**Calculated densities for crystals that contain selenium**

In this example, the unnamed code and revPBE+D3(BJ) were used to calculate the densities for 12 crystals that contain selenium, and the results are collected in the table below. The column with the mean atomic mass is worked out from the formula and is not an output of the calculations.

<table>
<tr><th>crystal</th><th>density (g/cm³)</th><th>mean atomic mass (u)</th></tr>
<tr><td>GaSe (P6_3/mmc)</td><td>5.15</td><td>74</td></tr>
<tr><td>ZnSe (zinc blende)</td><td>5.38</td><td>72</td></tr>
<tr><td>CdSe (wurtzite)</td><td>5.62</td><td>96</td></tr>
<tr><td>CdSe (zinc blende)</td><td>5.63</td><td>96</td></tr>
<tr><td>ZrSe2 (CdI2 type)</td><td>5.88</td><td>83</td></tr>
<tr><td>SnSe2 (P3m1)</td><td>5.99</td><td>92</td></tr>
<tr><td>SnSe2 (CdI2 type)</td><td>6.18</td><td>92</td></tr>
<tr><td>SnSe (rock salt)</td><td>6.26</td><td>99</td></tr>
<tr><td>SnSe (Pnma)</td><td>6.39</td><td>99</td></tr>
<tr><td>LaSe (rock salt)</td><td>6.67</td><td>109</td></tr>
<tr><td>HgSe (zinc blende)</td><td>7.98</td><td>140</td></tr>
<tr><td>PbSe (rock salt)</td><td>8.33</td><td>143</td></tr>
</table>

One trend stands out: when the mean atomic mass is higher, the density is in most cases higher too. Exceptions do occur, such as CdSe (wurtzite) compared with ZrSe2. With 96 u against 83 u, CdSe (wurtzite) has the higher mean atomic mass, but its density (5.62 g/cm³) is lower than that of ZrSe2 (5.88 g/cm³). How can CdSe (wurtzite) be less dense than ZrSe2 when its atoms are heavier? Each atom takes up more room, 28.2 Å³ against 23.5 Å³. Since density is mean atomic mass over volume per atom, that difference in volume is what decides it. Another counterexample comes from CdSe (zinc blende) and SnSe2 (P3m1). If you look at the mean atomic mass, CdSe (zinc blende) has the higher value (96 u against 92 u). Now look at the density. Here CdSe (zinc blende) has 5.63 g/cm³ and SnSe2 (P3m1) has 5.99 g/cm³, so the density of CdSe (zinc blende) is lower than that of SnSe2 (P3m1). Since density is mean atomic mass divided by volume per atom, heavier atoms can be outweighed by a larger volume. That is what happens for CdSe (zinc blende): its volume per atom is 28.2 Å³, against 25.6 Å³ for SnSe2 (P3m1), so it ends up less dense despite its heavier atoms. A clear trend appears in ZnSe 5.38 g/cm³, CdSe (zinc blende) 5.63 g/cm³, HgSe 7.98 g/cm³. Going down the group for the one element that changes, the density goes up at every step. Among these crystals, PbSe has the highest density (8.33 g/cm³). The lowest value, 5.15 g/cm³, is found for GaSe.